Crystals of three elements, calculated band gaps

The band gaps shown here for 9 crystals of three elements are calculated values. FLEUR was used, with LDA (VWN) as the method. Prior to these calculations, the structures were relaxed with PBE+D3(BJ). The mean atomic mass is derived from the formula of each crystal rather than calculated.

| crystal | structure | band gap (eV) | mean atomic mass (u) |
|---|---|---|---|
| YNbSe4 | P-6m2 | 0.0 | 82.9 |
| HfSiO | P4/nmm | 0.0 | 74.2 |
| W2Se3S | P-6m2 | 0.5 | 106.1 |
| ZrHfS4 | P2/m | 0.6 | 66.3 |
| Mo2SeS3 | P3m1 | 0.6 | 61.2 |
| SnNCl | P3m1 | 0.7 | 56.1 |
| LiGaBr4 | Cmmm | 0.9 | 66.0 |
| CaHBr | P4/nmm | 3.7 | 40.3 |
| ZrHfO4 | P-3m1 | 4.0 | 55.6 |

A tendency can be seen for the mean atomic mass to be lower in crystals whose band gap is larger. An exception is found for W2Se3S and HfSiO: the band gap of W2Se3S is larger (0.5 eV against 0.0 eV), yet its mean atomic mass is higher (106.1 u against 74.2 u). It is known that LDA (VWN) tends to give band gaps smaller than the measured values.